**Calculated lattice parameter a and density of crystals of space group Pmm2 that contain phosphorus**

I have now computed lattice parameter a and density for 15 crystals of space group Pmm2 that contain phosphorus with r2SCAN+rVV10, running VASP, and the results are collected in the following table. I list the mean atomic mass for reference. It comes from the chemical formula, not from the calculations.

```
crystal    mean atomic mass (u)  a (Å)  density (g/cm³)
AlB3P2N2                     19  2.786            2.353
GaBPN                        31  3.264            3.182
InBPN                        43  3.004            3.998
FeCoPCl                      45  3.542            4.702
GaInAsP                      73  4.050            5.040
In4SbAsP2                    90  4.314            5.268
BaPbPCl                     103  4.317            5.442
FeCoPBr                      56  3.595            5.445
GaIn3Sb3P                   101  4.421            5.482
AlGaBiP                      84  4.144            5.511
FeCoPI                       68  3.696            6.096
TaNbP2                       84  3.318            8.816
TaRuP2                       86  3.201            9.871
Ta2WMoP4                     96  3.266           10.578
Ta2ReMoP4                    96  3.263           10.724
```

I find the highest density for Ta2ReMoP4, at 10.724 g/cm³, and the lowest density for AlB3P2N2, at 2.353 g/cm³. As far as I can see, the mean atomic mass tends to follow the density: where the density is higher, the mean atomic mass is usually higher too.

I note an exception in FeCoPI compared with In4SbAsP2: its density is higher (6.096 g/cm³ versus 5.268 g/cm³), while its mean atomic mass is lower (68 u versus 90 u). The volume per atom explains why In4SbAsP2 is less dense than FeCoPI even with heavier atoms. For In4SbAsP2 it is 28.29 Å³, for FeCoPI only 18.57 Å³. Density is the mean atomic mass divided by this volume, so the larger volume of In4SbAsP2 decides the comparison. Down the group, the density goes up at every step: FeCoPCl 4.702 g/cm³, FeCoPBr 5.445 g/cm³, FeCoPI 6.096 g/cm³. The mean density differs between the two groups, at 9.997 g/cm³ for the 4 crystals that contain tantalum and 4.774 g/cm³ for all others.